**Crystals of space group P2_13: density, heat capacity at 300 K, elastic constant C11 and minimum optical phonon frequency**

For 9 crystals of space group P2_13, the table gives the density, heat capacity at 300 K, elastic constant C11 and minimum optical phonon frequency obtained from PBEsol calculations in VASP 6.6.1.

```
crystal  density (g/cm³)  isobaric heat capacity at 300 K (J/(K·mol of atoms))  C11 (GPa)  min. optical phonon at Γ (cm⁻¹)
PtBiSe            11.974                                                    25        166                               49
PdBiSe             9.876                                                    25        146                               51
NiBiSe             9.897                                                    25        170                               65
NiSbS              7.025                                                    24        212                               91
AlPt              12.785                                                    23        322                               99
PdAsS              6.812                                                    24        200                               99
GaPd              10.068                                                    25        238                              100
NiAsS              6.229                                                    23        246                              120
ReSi              13.164                                                    23        351                              129
```

In general, a higher minimum optical phonon frequency goes with a higher elastic constant C11 in this table. Compare GaPd and AlPt. Although the minimum optical phonon frequency of GaPd is higher (100 cm⁻¹ against 99 cm⁻¹), its elastic constant C11 (238 GPa) is lower than the 322 GPa of AlPt. Averaged over the 3 crystals that contain selenium, the elastic constant C11 comes to 161 GPa. For the others the mean is 262 GPa. The highest elastic constant C11 in the table belongs to ReSi (351 GPa), the lowest to PdBiSe (146 GPa). Down one group of the periodic table, the series NiBiSe 170 GPa, PdBiSe 146 GPa, PtBiSe 166 GPa shows an elastic constant C11 that goes up at some steps and down at others.